Surface energy and minimum direct gap of films with (110) faces

I calculated the surface energy and minimum direct gap of 16 films with (110) faces with PBEsol, using Quantum ESPRESSO, and collected the results in the table below.

```
crystal         crystal structure    film  surface energy (J/m²)  minimum direct gap (eV)
Hg2SeS(110)                Pmc2_1   7.4 Å                  0.172                      0.6
LiAsSe2(110)                 C2/m  10.8 Å                  0.172                      0.5
Sn2IF3(110)                  Cmcm  12.2 Å                  0.174                      2.6
Mg2ZnSnO4(110)               I4mm  10.9 Å                  0.273                      1.7
CdTe(110)             zinc blende   6.9 Å                  0.292                      1.5
GeSnSeS(110)               Pmc2_1   8.8 Å                  0.316                      1.1
NaCl(110)               rock salt  21.8 Å                  0.353                      4.4
TlCuSe2(110)                I-42d   8.3 Å                  0.353                      0.2
InAs(110)             zinc blende   8.6 Å                  0.537                      0.8
PdPtS2(110)                  Pmm2  15.1 Å                  0.817                      0.2
AlP(110)              zinc blende   9.7 Å                  1.004                      1.2
NbCoO4(110)                  C2/m  10.8 Å                  1.031                      0.2
SnO2(110)                  rutile  13.5 Å                  1.141                      0.9
Sc2GaN3(110)               I4/mmm   6.6 Å                  1.153                      1.3
GaAlN2(110)                P4/mmm  18.6 Å                  1.223                      1.4
YSc4N5(110)                  I4/m  10.2 Å                  1.958                      0.5
```

The surface energy hardly differs between LiAsSe2(110) and Sn2IF3(110), at 0.172 J/m² and 0.174 J/m², yet the minimum direct gap is 0.5 eV for LiAsSe2(110) and 2.6 eV for Sn2IF3(110). Knowing the surface energy of a crystal in this table tells little about its minimum direct gap.